This table contains 7 crystals of 5 elements. Their band gap and refractive index were computed with r2SCAN+D3(BJ)-ATM in the unnamed code. Relaxation of the crystal structures had been carried out with r2SCAN before these calculations. The mean atomic mass is not a result of the calculations but follows from the chemical formula.

```
crystal	structure	band gap (eV)	long-wavelength refractive index	mean atomic mass (u)
Li2YSbTe2Se2	P2/m	0.894	3.081	79.71
AlGa3InBP6	P1	1.486	3.081	45.64
Mg4Si2GeSnN8	P1	3.315	2.134	28.55
Ca3LiMgB3N6	R-3m	2.619	2.040	19.14
CuAg2C3S3N3	Cm	2.377	1.934	37.79
ScGaSiGeO7	P1	4.647	1.856	29.76
TiSiGeSnO8	P1	3.983	1.626	32.94
```

The mean refractive index is 1.872 among the 3 crystals that contain germanium and 2.534 among the others. A general tendency is observed for the band gap to fall as the refractive index rises. The tendency is not followed by Mg4Si2GeSnN8 and CuAg2C3S3N3. Although the refractive index of Mg4Si2GeSnN8 is higher (2.134 against 1.934), its band gap is larger than that of CuAg2C3S3N3 (3.315 eV against 2.377 eV).